**Films that contain titanium: calculated surface energy, mean nearest-neighbour distance and density of states near the Fermi level**

Here I collect 9 films that contain titanium and give their surface energy, mean nearest-neighbour distance and density of states near the Fermi level, each calculated with PBE using VASP.

| crystal | crystal structure | film | surface energy (J/m²) | mean nearest-neighbour distance (Å) | DOS within 0.2 eV of the Fermi level (states/eV per atom) |
|---|---|---|---|---|---|
| Ti2Cd(110) | I4/mmm | 4.1 Å | 1.5 | 2.7727 | 1.677 |
| TiPt(100) | Pmma | 4.6 Å | 1.7 | 2.6302 | 1.554 |
| TiW2(100) | Fmmm | 6.3 Å | 3.1 | 2.6266 | 1.316 |
| TiWC(11-20) | P3m1 | 6.0 Å | 3.3 | 2.0607 | 0.913 |
| TiSi(001) | Pnma | 12.5 Å | 2.4 | 2.4700 | 0.804 |
| TiRu(110) | CsCl type | 4.4 Å | 2.4 | 2.5275 | 0.784 |
| TiPdGe(10-10) | P-62m | 15.4 Å | 1.7 | 2.5718 | 0.768 |
| TiNiSi4(11-20) | R-3m | 3.7 Å | 1.4 | 2.3209 | 0.515 |
| Ti3CN2(10-10) | P-3m1 | 10.5 Å | 2.9 | 2.0214 | 0.397 |

The mean nearest-neighbour distance ranges from 2.0214 Å for Ti3CN2(10-10) to 2.7727 Å for Ti2Cd(110). On the whole, the mean nearest-neighbour distance is larger where the density of states near the Fermi level is higher, though not in every case. Compare TiWC(11-20) with TiPdGe(10-10). Although TiWC(11-20) has the higher density of states near the Fermi level, 0.913 states/eV per atom against 0.768 states/eV per atom, its mean nearest-neighbour distance of 2.0607 Å is smaller than that of TiPdGe(10-10), 2.5718 Å.